The table below lists the net spin moment per atom and volume per atom of 7 crystals of space group P6_3/mmc that contain bismuth, all calculated with PBE in VASP.

```
crystal	net moment per atom (μB)	volume per atom (Å³)
Mn6Bi4C	1.715	18.60
VCrPd3Bi4	0.000	21.44
Co6SiBi4	0.000	17.50
Y2CoBiAs	0.190	23.17
K6Na3MnBi4	0.000	36.84
Rb4FeBi2	0.474	46.84
TiCuBi	0.335	18.79
```

For the crystals at hand, the net spin moment per atom does not follow the volume per atom in any recognisable way. Compare Mn6Bi4C and TiCuBi, whose volume per atom values, 18.60 Å³ and 18.79 Å³, nearly coincide. The net spin moment per atom is 1.715 μB for Mn6Bi4C and 0.335 μB for TiCuBi, a clear difference.